The 6 sheets that contain sulfur in the table below were calculated with MACE-MPA-0+D3(BJ) in MACE 0.3.16, and for each we give the interlayer binding energy, layer spacing and mean nearest-neighbour distance.

```
crystal                             form  binding energy of the two layers (J/m²)  layer spacing (Å)  mean nearest-neighbour distance (Å)
BiSbTe2S            parallel, Te over Te                                   0.2460              10.76                               2.9695
GaInS2            turned 180°, S over In                                   0.3440               8.05                               2.4518
WSeS           parallel, S over a hollow                                   0.5257               6.48                               2.4533
MoS2           parallel, S over a hollow                                   0.5619               6.13                               2.4113
ZrS2                  parallel, S over S                                   0.2952               6.09                               2.5607
SnS2      turned 180°, S over a deeper S                                   0.3915               5.64                               2.5781
```

Broadly, where the mean nearest-neighbour distance is larger, the interlayer binding energy is lower. One departure concerns WSeS and GaInS2. With 2.4533 Å, WSeS has a larger mean nearest-neighbour distance than GaInS2 with 2.4518 Å, but its interlayer binding energy is higher: 0.5257 J/m² compared with 0.3440 J/m². At the top end of the mean nearest-neighbour distance values sits BiSbTe2S with 2.9695 Å. At the bottom end is MoS2 with 2.4113 Å.